This data set lists the shear modulus and elastic constant C11 of 18 crystals that contain selenium. All values were calculated with SevenNet-0 in SevenNet.

```
crystal        structure  shear modulus (GPa)  C11 (GPa)
LiMn2Se4          spinel                 11.3       44.0
Li2TaNbSe6            R3                  6.4       57.1
Mg3Se2S             P3m1                 17.3       75.4
MgZn2Cd3Se2S4       P3m1                 16.6       75.8
Mg2SeS               R3m                 18.0       77.8
Zn4Se3S            P-43m                 23.7       80.1
ZrHfSnSe6           P3m1                 15.5       82.5
Cd2SnSe3           P-3m1                 21.9       82.8
Zn3TeSeS            P3m1                 18.7       84.2
MgCu2SeS2           P3m1                 12.5       86.1
MgPbSe2             R-3m                 26.8       86.2
MgZn3Se4             R3m                 20.9       87.0
MgSe           rock salt                 32.3      104.9
Zn2SeS             P-4m2                 25.6      105.1
Mg3ZnSe4           Pm-3m                 32.6      105.2
LaYTi2Se6          Fm-3m                 19.8      106.3
YAgSeO               R3m                 20.0      115.7
Zn2SeS              R-3m                 29.4      131.5
```

Of the crystals listed, Li2TaNbSe6 has the lowest shear modulus (6.4 GPa) and Mg3ZnSe4 the highest (32.6 GPa). Sorting the table by shear modulus shows that the elastic constant C11 is mostly higher where the shear modulus is higher, though not in every case. One counter-example is MgPbSe2, whose shear modulus of 26.8 GPa is higher than the 19.8 GPa of LaYTi2Se6. Even so, its elastic constant C11 is lower, at 86.2 GPa compared with 106.3 GPa.